## Computed volume per atom and density of crystals of space group P4/mcc

For 10 crystals of space group P4/mcc, the table gives the volume per atom and density. These values come from calculations with PBE, carried out in VASP. The mean atomic mass comes straight from the formula and is not an outcome of the calculations.

| crystal | volume per atom (Å³) | mean atomic mass (u) | density (g/cm³) |
|---|---|---|---|
| NbI4 | 53.405 | 120.10 | 3.7 |
| NbRuPb2O6 | 13.081 | 70.44 | 8.9 |
| Sr2ZrHfO6 | 14.056 | 54.09 | 6.4 |
| Sr2TiSnO6 | 12.987 | 43.78 | 5.6 |
| Hf4AlGa | 20.107 | 135.11 | 11.2 |
| Sr2HfSnO6 | 13.820 | 56.84 | 6.8 |
| Nb4VSi | 16.939 | 75.11 | 7.4 |
| Sr2HfTiO6 | 13.086 | 49.76 | 6.3 |
| NbO4 | 10.813 | 31.38 | 4.8 |
| Sr2HfTaO6 | 13.647 | 63.07 | 7.7 |

The largest volume per atom in the table belongs to NbI4, at 53.405 Å³, and the smallest to NbO4, at 10.813 Å³. The volume per atom and the mean atomic mass tend to move together. A larger volume per atom usually comes with a higher mean atomic mass, but not in every case. The tendency does not always hold. For Sr2ZrHfO6 the volume per atom is 14.056 Å³, for NbRuPb2O6 it is 13.081 Å³. The mean atomic mass of Sr2ZrHfO6 is 54.09 u, which is lower than the 70.44 u of NbRuPb2O6.